Calculated net spin moment per atom, surface energy and work function for films with (111) faces

Here are 9 films with (111) faces with their net spin moment per atom, surface energy and work function. The values come from PBEsol calculations run in the unnamed plane-wave code.

| crystal | crystal structure | film | net moment per atom (μB) | surface energy (J/m²) | work function (eV) |
|---|---|---|---|---|---|
| Co(111) | Fd-3m | 13.2 Å | 1.702 | 2.8 | 5.145 |
| MnBe3(111) | Cu3Au type | 7.4 Å | 0.006 | 2.7 | 5.226 |
| FeNi3(111) | Cu3Au type | 6.0 Å | 1.220 | 2.4 | 5.179 |
| AlFe3(111) | Cu3Au type | 4.2 Å | 1.775 | 2.3 | 4.920 |
| GaFe3(111) | Cu3Au type | 6.2 Å | 1.723 | 2.2 | 4.994 |
| Ni3Cu(111) | Cu3Au type | 10.1 Å | 0.380 | 2.2 | 5.179 |
| MnPt3(111) | Cu3Au type | 20.1 Å | 1.069 | 2.0 | 5.331 |
| CoPt3(111) | Cu3Au type | 6.6 Å | 0.771 | 2.0 | 5.498 |
| GdPt3(111) | Cu3Au type | 7.1 Å | 1.781 | 1.8 | 4.454 |

Crystals with a larger net spin moment per atom mostly have a smaller work function, though not in every case. MnPt3(111) doesn't fit that tendency. Its net spin moment per atom is larger than that of Ni3Cu(111) (1.069 μB against 0.380 μB), yet its work function is larger (5.331 eV against 5.179 eV). CoPt3(111) and MnBe3(111) are another exception: CoPt3(111) has the larger net spin moment per atom (0.771 μB against 0.006 μB), but its work function is larger (5.498 eV against 5.226 eV). The work function ranges from 4.454 eV for GdPt3(111) up to 5.498 eV for CoPt3(111).